We calculated the maximum atomic spin moment and maximum gap near the Fermi level of 10 nitrogen vacancies in crystals that contain nitrogen. The method was HSE06@PBE, and the program was GPAW. The results are in the table. Before these calculations, the structures were relaxed with r2SCAN.

```
crystal    crystal structure                                      defect  max. spin moment of an atom (μB)  max. gap near the Fermi level (eV)
BN                         –          N vacancy, sheet, cell of 31 atoms                              0.04                                3.45
AlBN2                    R3m   N vacancy (next to 1 B), cell of 27 atoms                              0.09                                2.14
Mg2SiSnN4                 Pc   N vacancy (site 1 of 4), cell of 31 atoms                              0.13                                1.28
Si2GeN4                   P1  N vacancy (site 8 of 16), cell of 27 atoms                              0.16                                2.23
Si5GeN8                   Cc   N vacancy (site 4 of 8), cell of 27 atoms                              0.17                                2.25
Si2N2O                Cmc2_1                 N vacancy, cell of 29 atoms                              0.18                                2.26
ZrSi5N8                  I-4  N vacancy (next to 3 Si), cell of 27 atoms                              0.19                                1.40
BaC2S2N2                C2/c                 N vacancy, cell of 27 atoms                              0.20                                2.38
Zr3Si3N8                  R3  N vacancy (next to 1 Si), cell of 27 atoms                              0.20                                1.70
NaNO2                   Imm2                 N vacancy, cell of 31 atoms                              0.31                                2.81
```

Maximum gap near the Fermi level and maximum atomic spin moment showed no clear relation in this table. The maximum gap near the Fermi level was largest for the N vacancy in BN (3.45 eV) and smallest for the N vacancy in Mg2SiSnN4 (1.28 eV). Among the crystals that contain silicon, 6 in all, the maximum gap near the Fermi level averaged 1.85 eV. The remaining crystals averaged 2.70 eV.